The following table gives calculated values of electron affinity, minimum direct gap and ionisation energy for 9 films that contain oxygen. All calculations used PBE and were run in GPAW 26.7.0. All structures had been relaxed with LDA before these calculations were made.

| crystal | crystal structure | film | electron affinity (eV) | minimum direct gap (eV) | ionisation energy (eV) |
|---|---|---|---|---|---|
| CO2(100) | P4_12_12 | 8.0 Å | 3.37 | 4.4 | 7.7 |
| GaPO4(110) | C222_1 | 9.7 Å | 3.78 | 4.1 | 7.9 |
| SiO2(110) | rutile | 14.7 Å | 3.85 | 4.0 | 7.8 |
| LiNb2HO6(0001) | – | 9 Å, H at the surface | 4.42 | 3.5 | 7.9 |
| ZrTiO4(100) | I-4m2 | 5.8 Å | 3.88 | 2.9 | 6.6 |
| Ga2O3(100) | C2/m | 11.8 Å | 4.47 | 2.5 | 6.9 |
| TiO2(001) | P4_2/mnm | 8.8 Å | 3.83 | 2.5 | 6.3 |
| TiSnO4(100) | I-4m2 | 5.7 Å | 4.19 | 2.3 | 6.3 |
| HfSnO4(100) | Cmmm | 10.1 Å | 6.12 | 1.2 | 7.3 |

Reading down the minimum direct gap column, the largest value is that of CO2(100), 4.4 eV, and the smallest value is that of HfSnO4(100), 1.2 eV. As a rule, though not without exception, a crystal with a larger minimum direct gap has a smaller electron affinity. The trend does not hold for every pair. LiNb2HO6(0001) has the larger minimum direct gap (3.5 eV against 2.5 eV), yet its electron affinity is larger than that of TiO2(001) (4.42 eV against 3.83 eV).